Listed here are 13 crystals of four elements together with their elastic constant C33, mean nearest-neighbour distance and bulk modulus, as calculated in SevenNet at the SevenNet-l3i5 level.

```
crystal             C33 (GPa)  mean nearest-neighbour distance (Å)  bulk modulus (GPa)
Zr4Ti4CdAg3 (I4mm)      156.0                                2.900                 104
Ti3Al2Mo3C4 (P3m1)      291.8                                2.217                 189
TaVSiC (R3m)            338.4                                2.211                 190
NiCuIrRu (P4mm)         241.3                                2.543                 242
ZrHf2NbN4 (I-4m2)       499.6                                2.232                 272
GaHgSbSe (R3m)           67.3                                2.598                  34
Zn5Hg2TeS6 (R3m)        105.7                                2.422                  58
Y2CdSiO6 (R-3)          202.4                                1.960                 129
Ga6Sb3As2P (P31m)        91.6                                2.488                  48
GaBAsN (P3m1)           188.1                                1.774                  88
CoNi2WO6 (R3)           195.7                                1.985                 137
LaGd2YO6 (P3m1)         149.1                                2.345                 127
ScVSi2S2 (P4mm)         111.2                                2.567                  94
```

In terms of bulk modulus, ZrHf2NbN4 comes top with 272 GPa and GaHgSbSe bottom with 34 GPa. There is a broad tendency for the bulk modulus and the elastic constant C33 to rise together, with some exceptions. LaGd2YO6 does not follow this pattern: its bulk modulus is higher than that of GaBAsN (127 GPa against 88 GPa), yet its elastic constant C33 is lower (149.1 GPa against 188.1 GPa). Crystals that contain gallium, of which there are 3, have a mean bulk modulus of 57 GPa. The rest average 154 GPa.